**Computed volume per atom and density for a set of crystals of four elements**

Using SevenNet with SevenNet-0, I calculated the volume per atom and density of 6 crystals of four elements, and these are the values. Unlike the other columns, the mean atomic mass follows directly from the formula.

```
crystal      structure  volume per atom (Å³)  mean atomic mass (u)  density (g/cm³)
ZrHfAlN3          Imm2                  11.2                    56              8.4
ZnGa4CdO8        F-43m                  11.4                    42              6.1
LaYMgO4           I4mm                  13.1                    45              5.7
Y3Sc2GaN6         P4mm                  13.1                    43              5.4
Cd4TeSeS2           Pm                  29.4                    90              5.1
Mg6Zn2Te7Se       Imm2                  26.2                    78              5.0
```

Crystals with a higher density mostly have a smaller volume per atom. An exception to this tendency: Cd4TeSeS2 has a density of 5.1 g/cm³, above the 5.0 g/cm³ of Mg6Zn2Te7Se, but its volume per atom (29.4 Å³) is larger than that of Mg6Zn2Te7Se (26.2 Å³). Cd4TeSeS2 has the largest volume per atom in the table (29.4 Å³), and ZrHfAlN3 has the smallest volume per atom (11.2 Å³).